# Band gap and formation energy across crystals that contain boron

Below are 10 crystals that contain boron with their band gap and formation energy, all computed at the PBE+D3 level using CP2K.

```
crystal            band gap (eV)  formation energy (eV/atom)
AlB5As6 (P-62m)            0.438                       0.457
In4B4As3P5 (Pmm2)          0.000                       0.085
BP (rock salt)             0.000                       0.565
In2BSb3 (Imm2)             0.000                       0.185
AlBAsN (P-6m2)             0.626                      -0.199
GaBPN (P3m1)               0.504                      -0.475
AlBPN (P3m1)               1.385                      -0.834
InBPN (P3m1)               0.000                      -0.197
BP (NiAs type)             0.000                       0.706
GaInBP3 (P3m1)             0.178                      -0.068
```

The series AlBPN 1.385 eV, GaBPN 0.504 eV, InBPN 0.000 eV shows the band gap going down at each step down the group. On the whole, entries whose formation energy is higher show a smaller band gap. AlB5As6 runs against this trend: its formation energy is higher than that of InBPN (0.457 eV/atom against -0.197 eV/atom), yet its band gap, at 0.438 eV, is larger than the 0.000 eV of InBPN. For AlBAsN and InBPN, the formation energy barely differs (-0.199 eV/atom, -0.197 eV/atom), while the band gap does (0.626 eV, 0.000 eV).